Results for films with (001) faces that contain oxygen: ionisation energy, band gap and surface energy

Below are the calculated ionisation energy, band gap and surface energy of 9 films with (001) faces that contain oxygen. The calculations used r2SCAN as implemented in the unnamed plane-wave code.

| crystal | crystal structure | film | ionisation energy (eV) | band gap (eV) | surface energy (J/m²) |
|---|---|---|---|---|---|
| BaMoO4(001) | I4_1/a | 12.6 Å | 7.14 | 4.389 | 0.4 |
| ZrO2(001) | Pnma | 19.4 Å | 6.40 | 4.337 | 0.9 |
| Al2Ga2GeO8(001) | C2/m | 22.9 Å | 6.99 | 2.191 | 1.6 |
| GaInO3(001) | C2/m | 5.9 Å | 6.87 | 1.250 | 1.4 |
| Mg4VO5(001) | I4/m | 4.2 Å | 1.93 | 0.279 | 1.1 |
| Th2CeO6(001) | Immm | 11.7 Å | 4.65 | 1.982 | 1.4 |
| SiO2(001) | rutile | 8.0 Å | 7.08 | 3.424 | 2.8 |
| In2MoO6(001) | P4_2/mnm | 14.4 Å | 4.89 | 1.617 | 1.4 |
| HfO2(001) | P2_1/c | 7.9 Å | 7.48 | 4.733 | 1.6 |

Crystals with a larger band gap tend to have a higher ionisation energy as well, though not in every case. The tendency does not hold for ZrO2(001) and Al2Ga2GeO8(001). Although the band gap of ZrO2(001) is larger (4.337 eV compared with 2.191 eV), its ionisation energy of 6.40 eV is lower than the 6.99 eV of Al2Ga2GeO8(001). The ionisation energy ranges from 1.93 eV for Mg4VO5(001) to 7.48 eV for HfO2(001).